Comparing maximum atomic spin moment, degree of spin polarisation near the Fermi level and density of states near the Fermi level in crystals that contain cobalt

Here we look at 13 crystals that contain cobalt. For each one, the table gives the maximum atomic spin moment, degree of spin polarisation near the Fermi level and density of states near the Fermi level, calculated with LDA using Quantum ESPRESSO. The crystal structures used here were relaxed beforehand with a different method, PBEsol. It is worth keeping in mind that these calculations do not show whether every crystal here can be made. Some are known only on paper.

| crystal | max. spin moment of an atom (μB) | degree of spin polarisation (%) | DOS within 0.2 eV of the Fermi level (states/eV per atom) |
|---|---|---|---|
| Fe2CoNi (R-3m) | 2.234 | 30.01 | 1.4 |
| Co3Cu (P4/mmm) | 1.607 | 72.08 | 1.1 |
| CoNi (P4/mmm) | 1.689 | 73.75 | 1.1 |
| CoCu (WC type) | 1.554 | 68.35 | 1.1 |
| Co2NiPt (P4/mmm) | 1.802 | 63.70 | 1.1 |
| CoNi2Ir3Si3 (I-4m2) | 0.771 | 26.44 | 1.1 |
| BaCo2As2 (I4/mmm) | 0.330 | 22.07 | 0.9 |
| Fe6CoNi (P4/mmm) | 2.541 | 38.81 | 0.9 |
| Mn4Co2SiGe (P-4m2) | 2.505 | 92.04 | 0.8 |
| BaCoPtAs2 (I-4m2) | 0.960 | 1.18 | 0.8 |
| Cs2CoS2 (Ibam) | 2.117 | 90.83 | 0.7 |
| Nb2Co3Pt3 (P-4m2) | 0.336 | 25.67 | 0.6 |
| Al4Co2NiIr (P4/mmm) | 0.104 | 4.92 | 0.6 |

There is a tendency in the table: where the maximum atomic spin moment is larger, the degree of spin polarisation near the Fermi level is usually higher as well. It is a tendency, not a strict law, so some crystals may not follow it. One exception is given by Fe2CoNi and Co3Cu, with values of maximum atomic spin moment of 2.234 μB and 1.607 μB and values of degree of spin polarisation near the Fermi level of 30.01 % and 72.08 %. Here the crystal with the larger maximum atomic spin moment, Fe2CoNi, has the lower degree of spin polarisation near the Fermi level. A second exception appears when we compare Fe6CoNi with CoNi. The maximum atomic spin moment of Fe6CoNi is 2.541 μB, against 1.689 μB for CoNi, yet its degree of spin polarisation near the Fermi level of 38.81 % is lower than the 73.75 % of CoNi. Of all the crystals in the table, Mn4Co2SiGe has the highest degree of spin polarisation near the Fermi level, at 92.04 %, and BaCoPtAs2 has the lowest degree of spin polarisation near the Fermi level, at 1.18 %. Fe6CoNi and Mn4Co2SiGe have nearly the same maximum atomic spin moment, 2.541 μB and 2.505 μB, but their degree of spin polarisation near the Fermi level differs clearly: 38.81 % against 92.04 %.